Titanium-doped crystals: substitution energy and maximum gap near the Fermi level

These are my PBEsol results from VASP for 8 titanium-doped crystals, listing the substitution energy and maximum gap near the Fermi level of each.

| crystal | crystal structure | defect | substitution energy (eV) | max. gap near the Fermi level (eV) |
|---|---|---|---|---|
| Zr3HfO8 | Amm2 | Ti-doped, cell of 24 atoms | 1.311 | 3.502 |
| ScTaO4 | I4_1md | Ti-doped, cell of 36 atoms | 2.044 | 3.006 |
| ZrHfO4 | Pmn2_1 | Ti-doped, cell of 24 atoms | 1.290 | 2.684 |
| Ta2O5 | Cmmm | Ti-doped, cell of 28 atoms | 1.753 | 2.150 |
| Ba3In2O5F2 | I4/mmm | Ti-doped, cell of 24 atoms | −3.612 | 1.927 |
| GeSn3O8 | P2 | Ti-doped, cell of 24 atoms | −4.243 | 1.859 |
| AlAgS2 | I-42d | Ti-doped, cell of 32 atoms | 0.330 | 1.536 |
| AlFeBi2O6 | R3 | Ti-doped, cell of 40 atoms | −3.434 | 0.785 |

Crystals with a higher substitution energy mostly have a larger maximum gap near the Fermi level as well, though not in every case. It doesn't hold for every pair. For Ti-doped AlAgS2 I get a substitution energy of 0.330 eV and a maximum gap near the Fermi level of 1.536 eV, for Ti-doped Ba3In2O5F2 a substitution energy of −3.612 eV and a maximum gap near the Fermi level of 1.927 eV, so Ti-doped AlAgS2 has the higher substitution energy but its maximum gap near the Fermi level is smaller.

Ti-doped AlFeBi2O6 and Ti-doped GeSn3O8 break the trend as well. Ti-doped AlFeBi2O6 has the higher substitution energy of the two (−3.434 eV vs. −4.243 eV), but its maximum gap near the Fermi level of 0.785 eV is smaller than the 1.859 eV I get for Ti-doped GeSn3O8. Ti-doped ScTaO4 has the highest substitution energy in the table at 2.044 eV, and Ti-doped GeSn3O8 has the lowest substitution energy at −4.243 eV.

The defects are neutral, and their energies refer to atoms exchanged with the pure elements.